### Computed values for point defects in crystals that contain oxygen: change in volume per atom, maximum atomic spin moment and distance to the site's neighbours

Below are the change in volume per atom, maximum atomic spin moment and distance to the site's neighbours of 10 point defects in crystals that contain oxygen. None of these numbers comes from experiment. They were all calculated in Quantum ESPRESSO 7.5 at the LDA level.

| crystal | crystal structure | defect | change in volume (%) | max. spin moment of an atom (μB) | mean distance to neighbours (Å) |
|---|---|---|---|---|---|
| Na2SO4 | Fddd | 16.7% V | 2.07 | 0.14 | 1.698 |
| InFeO3 | P6_3/mmc | 16.7% Cl | 16.88 | 3.24 | 2.660 |
| Sr2HfRuO6 | I4/m | 4.17% F | 0.56 | 0.92 | 2.091 |
| Si2CO6 | C2 | Al-doped, cell of 36 atoms | 6.16 | 0.09 | 1.708 |
| CdO | rock salt | Cr-doped, cell of 32 atoms | −1.00 | 2.40 | 2.026 |
| TiNbPb2O6 | P4/mmm | V-doped, cell of 40 atoms | −0.41 | 1.20 | 1.965 |
| ZrHf2TiO8 | P-4m2 | N-doped, cell of 24 atoms | 0.61 | 0.47 | 2.028 |
| ZrO2 | Pca2_1 | 12.5% N | 1.33 | 0.59 | 2.157 |
| TiSi2O6 | C222 | 4.17% F | −10.36 | 0.26 | 1.752 |
| ZrHf3O8 | Pmm2 | V-doped, cell of 24 atoms | 0.24 | 0.72 | 2.212 |

Now compare distance to the site's neighbours and maximum atomic spin moment. Crystals with a larger distance to the site's neighbours mostly have a larger maximum atomic spin moment as well. This is a tendency, not a strict rule. The trend does not hold for every pair. Compare ZrO2 with 12.5% N with Cr-doped CdO. The distance to the site's neighbours of ZrO2 with 12.5% N is 2.157 Å, that of Cr-doped CdO is 2.026 Å. But the maximum atomic spin moment of ZrO2 with 12.5% N is smaller, at 0.59 μB against 2.40 μB. Cr-doped CdO and N-doped ZrHf2TiO8 have nearly equal distance to the site's neighbours, 2.026 Å and 2.028 Å. Yet for Cr-doped CdO the maximum atomic spin moment is 2.40 μB, and for N-doped ZrHf2TiO8 it is 0.47 μB. For InFeO3 with 16.7% Cl the maximum atomic spin moment is 3.24 μB. No crystal in the table goes above that. For Al-doped Si2CO6 it is 0.09 μB, and none goes below.